Here we have 11 point defects in crystals that contain sulfur. Their substitution energy, change in volume per atom and distance to the site's neighbours were computed with SevenNet-0, using SevenNet.

| crystal | crystal structure | defect | substitution energy (eV) | change in volume (%) | mean distance to neighbours (Å) |
|---|---|---|---|---|---|
| In2CS | P3m1 | Ti-doped, +1% biaxial strain in the (0001) plane, cell of 36 atoms | -2.0 | -0.7 | 1.86 |
| BaAl2Se2S2 | Cccm | O-doped, cell of 28 atoms | -1.9 | -1.9 | 1.78 |
| Pb2SeS | R-3m | Cl-doped, cell of 28 atoms | -0.9 | 1.1 | 3.23 |
| FeCu2GeS4 | I-42m | Nb-doped, cell of 32 atoms | -0.8 | 0.6 | 2.35 |
| Zr2CS | P6_3/mmc | P-doped, cell of 32 atoms | -0.3 | 2.8 | 2.51 |
| SrS2 | I4/mcm | Br-doped, cell of 24 atoms | -0.2 | 1.5 | 2.74 |
| HgS | zinc blende | P-doped, cell of 32 atoms | 0.8 | 0.0 | 2.48 |
| Sn2SeS | R-3m | Sb-doped, cell of 28 atoms | 0.9 | 1.9 | 3.10 |
| Zn6SeS5 | P3m1 | As-doped, cell of 48 atoms | 1.9 | 0.8 | 2.40 |
| Cd4HgS5 | R3m | N-doped, cell of 30 atoms | 3.3 | -2.8 | 2.21 |
| ZnS | P6_3mc | Re-doped, cell of 48 atoms | 3.5 | 0.2 | 2.31 |

If you compare crystals two at a time, the one with the larger distance to the site's neighbours mostly also has the larger change in volume per atom. The tendency does not hold for Cl-doped Pb2SeS compared with P-doped Zr2CS. Although the distance to the site's neighbours of Cl-doped Pb2SeS is larger, at 3.23 Å against 2.51 Å, its change in volume per atom of 1.1 % is smaller than the 2.8 % of P-doped Zr2CS. The same thing happens with P-doped HgS and Nb-doped FeCu2GeS4. Here P-doped HgS has the larger distance to the site's neighbours, 2.48 Å against 2.35 Å, yet its change in volume per atom is smaller: 0.0 % for P-doped HgS and 0.6 % for Nb-doped FeCu2GeS4. Although P-doped Zr2CS and P-doped HgS share nearly the same distance to the site's neighbours, 2.51 Å and 2.48 Å, their changes in volume per atom of 2.8 % and 0.0 % are clearly different. At one end of the distance to the site's neighbours range we find Cl-doped Pb2SeS with 3.23 Å, and at the other end O-doped BaAl2Se2S2 with 1.78 Å.